Consider 8 crystals of space group P-42m that contain arsenic. For each of them, lattice parameter c and volume per atom were calculated with LDA, using CP2K, and the results are collected in the table.

| crystal | c (Å) | volume per atom (Å³) |
|---|---|---|
| In4SbAs2P | 6.0877 | 28.39 |
| Al4Bi2SbAs | 6.0732 | 27.88 |
| In4SbAsP2 | 6.0633 | 27.67 |
| AlGaIn2As4 | 5.8499 | 24.80 |
| Zn5CdAs4 | 5.7212 | 20.35 |
| Al4SbAs2P | 5.6966 | 23.12 |
| Al4SbAsP2 | 5.6508 | 22.50 |
| Ga4SbAsP2 | 5.6321 | 22.21 |

Volume per atom and lattice parameter c tend to move together here, a larger volume per atom mostly coming with a larger lattice parameter c. Against the tendency, Al4SbAsP2 combines a larger volume per atom than Zn5CdAs4 (22.50 Å³ against 20.35 Å³) with a lattice parameter c that is smaller (5.6508 Å against 5.7212 Å).

Compared with measurement, LDA usually gives slightly smaller volumes and therefore slightly higher densities.